The band gaps of 14 crystals of space group I4/mmm appear in the table that follows. They come from calculations with r2SCAN+rVV10, carried out in the unnamed plane-wave code. The mean atomic mass column is obtained from the formula alone, not from the computed results.

```
crystal     mean atomic mass (u)  band gap (eV)
HgF                        109.8           1.56
MoSi2                       50.7           0.00
HgBr                       140.2           2.18
Ba2HfO4                     73.9           3.76
Ca2ZnN2                     34.7           0.95
WSi2                        80.0           0.00
Cs2AgAuCl6                  78.3           0.48
LaC2                        54.3           0.00
Si                          28.1           0.33
Ta2O5                       63.1           2.15
K2NiO2                      33.8           1.54
K2NiF4                      30.4           2.51
TiAl3                       32.2           0.00
SrO2                        39.9           3.41
```

HgF and K2NiO2 have almost the same band gap, 1.56 eV and 1.54 eV, but clearly different mean atomic masses: 109.8 u and 33.8 u. The mean atomic mass does not follow the band gap in any obvious way here. Averaged over the 4 crystals that contain oxygen, the band gap comes to 2.71 eV, compared with 0.80 eV for the rest.